**Calculated shear modulus, product of resistivity and mean free path, Drude plasma energy and Poisson's ratio of crystals with the Heusler structure**

For 13 crystals with the Heusler structure, the shear modulus, product of resistivity and mean free path, Drude plasma energy and Poisson's ratio were calculated in VASP at the PBEsol level and are listed in the table.

```
crystal  shear modulus (GPa)  resistivity × mean free path (×10⁻¹⁶ Ω m²)  Drude plasma energy (eV)  Poisson's ratio
MnFeRh2                   95                                        12.0                       3.9             0.30
TiNbRu2                   73                                         9.5                       4.7             0.36
MgInAg2                   25                                        11.9                       7.6             0.36
MgInNi2                   43                                         7.5                       6.6             0.34
Li2InCu                   17                                         8.6                       7.9             0.33
LiIn2Pd                   32                                        12.1                       6.8             0.33
LuInCu2                   46                                        13.2                       5.3             0.31
LiGa2Pd                   33                                        11.1                       7.1             0.35
MnCo2Si                  121                                        12.7                       4.7             0.29
LiCd2Pt                   27                                         9.5                       7.6             0.38
ZrAlCu2                   52                                        12.1                       5.3             0.34
LiGa2Ir                   43                                         8.1                       7.4             0.36
AlCo2Ru                   85                                         8.8                       4.8             0.33
```

Of all entries, MnCo2Si reaches the highest shear modulus with 121 GPa, while Li2InCu stays at 17 GPa, the lowest value listed. Crystals with a higher shear modulus mostly have a lower Drude plasma energy. The tendency does not hold for LiGa2Ir and LiIn2Pd. With a shear modulus of 43 GPa against 32 GPa, LiGa2Ir still has a Drude plasma energy of 7.4 eV, which is higher than the 6.8 eV of LiIn2Pd. The 5 crystals that contain lithium have a mean shear modulus of 30 GPa, the others one of 68 GPa.